Values of gap between filled and empty levels and defect formation energy for point defects in crystals that contain oxygen

In the following table, 10 point defects in crystals that contain oxygen are compared by their gap between filled and empty levels and defect formation energy, as calculated with PBE in VASP 6.6.1.

| crystal | crystal structure | defect | gap between filled and empty levels (eV) | defect formation energy (eV) |
|---|---|---|---|---|
| ScAlO3 | R3c | Sc-on-Al antisite, cell of 40 atoms | 4.480 | −0.73 |
| MgBeO2 | P3m1 | Be-on-Mg antisite, cell of 36 atoms | 4.452 | −0.51 |
| Zn5CdO6 | P3m1 | Li interstitial, cell of 37 atoms | 0.000 | −0.44 |
| InCuO2 | R-3m | In-on-Cu antisite, cell of 28 atoms | 0.171 | 0.15 |
| ZnO | zinc blende | O vacancy, cell of 31 atoms | 1.734 | 0.84 |
| ZrTi3O8 | Cm | O interstitial, cell of 49 atoms | 2.334 | 1.07 |
| Mg3Zn2CdO6 | P3m1 | Zn-on-Mg antisite (site 2 of 3), cell of 36 atoms | 0.949 | 2.47 |
| SrSb2O6 | P-31m | Sb interstitial, cell of 28 atoms | 0.000 | 3.56 |
| LaYNb2O8 | C2 | Cu interstitial, cell of 25 atoms | 0.000 | 3.95 |
| ScAl2GaO6 | R3 | Al vacancy (site 1 of 2), cell of 39 atoms | 0.000 | 12.02 |

There is a general tendency for the gap between filled and empty levels to be smaller when the defect formation energy is higher. Compared with the Li interstitial in Zn5CdO6, the Zn-on-Mg antisite in Mg3Zn2CdO6 has a higher defect formation energy (2.47 eV versus −0.44 eV) but a larger gap between filled and empty levels (0.949 eV versus 0.000 eV), contrary to the general pattern. The highest defect formation energy belongs to the Al vacancy in ScAl2GaO6 (12.02 eV), the lowest to the Sc-on-Al antisite in ScAlO3 (−0.73 eV). Each defect is neutral, and its energy is taken relative to the pure elements with which atoms are exchanged.